**Computed shear modulus, maximum zone-centre phonon frequency without LO shift and volume per atom, crystals of two elements**

For 8 crystals of two elements, the table shows shear modulus, maximum zone-centre phonon frequency without LO shift and volume per atom. These are results of MACE-MPA-0 calculations run in MACE.

| crystal | shear modulus (GPa) | max. phonon at Γ, no LO shift (cm⁻¹) | volume per atom (Å³) |
|---|---|---|---|
| FeNi4 (C2/m) | 89.55 | 251.5 | 11.12 |
| Ni4Pt (C2/m) | 88.17 | 240.7 | 12.01 |
| Fe4Pt (I4/mmm) | 68.87 | 247.6 | 12.81 |
| V2Mo (cubic Laves) | 73.30 | 226.8 | 14.20 |
| PtIr9 (P-6m2) | 135.38 | 175.3 | 14.55 |
| Al6Co (C2/m) | 28.29 | 327.5 | 14.85 |
| Al2Mo (P6/mmm) | 55.66 | 375.8 | 15.03 |
| Ba2Si3 (Imm2) | 16.43 | 417.8 | 30.28 |

Ba2Si3 has the highest maximum zone-centre phonon frequency without LO shift in the table, at 417.8 cm⁻¹, and PtIr9 the lowest, at 175.3 cm⁻¹. A higher maximum zone-centre phonon frequency without LO shift tends to go with a lower shear modulus, though not in every case. One exception: FeNi4 has a higher maximum zone-centre phonon frequency without LO shift than V2Mo, 251.5 cm⁻¹ against 226.8 cm⁻¹, but a higher shear modulus, 89.55 GPa against 73.30 GPa. Among the crystals, the 3 that contain platinum average 221.2 cm⁻¹ in maximum zone-centre phonon frequency without LO shift. The others average 319.9 cm⁻¹.